Maximum gap near the Fermi level, change in volume per atom and distance to the site's neighbours of hydrogen-doped crystals

Each row is one of 7 hydrogen-doped crystals. The columns give maximum gap near the Fermi level, change in volume per atom and distance to the site's neighbours. Every value was calculated with r2SCAN, using VASP.

| crystal | crystal structure | defect | max. gap near the Fermi level (eV) | change in volume (%) | mean distance to neighbours (Å) |
|---|---|---|---|---|---|
| GeO2 | Pbcn | H-doped, cell of 24 atoms | 2.7 | 2.38 | 1.9959 |
| MgZn2O3 | P3m1 | H-doped, cell of 24 atoms | 2.0 | 2.12 | 2.0897 |
| SrSiO3 | P-1 | H-doped, cell of 30 atoms | 5.2 | 2.09 | 1.5046 |
| Mg2ZnO3 | I4/mmm | H-doped, cell of 30 atoms | 3.8 | 1.52 | 2.1501 |
| SiC | wurtzite | H-doped, cell of 48 atoms | 1.3 | 0.65 | 2.0963 |
| ZnO | zinc blende | H-doped, cell of 32 atoms | 1.7 | 0.49 | 2.0210 |
| BaIF | P4/nmm | H-doped, cell of 24 atoms | 4.3 | -0.03 | 2.7136 |

For maximum gap near the Fermi level, H-doped SrSiO3 leads with 5.2 eV. H-doped SiC comes last with 1.3 eV. The distance to the site's neighbours and the maximum gap near the Fermi level show no clear relation in this table.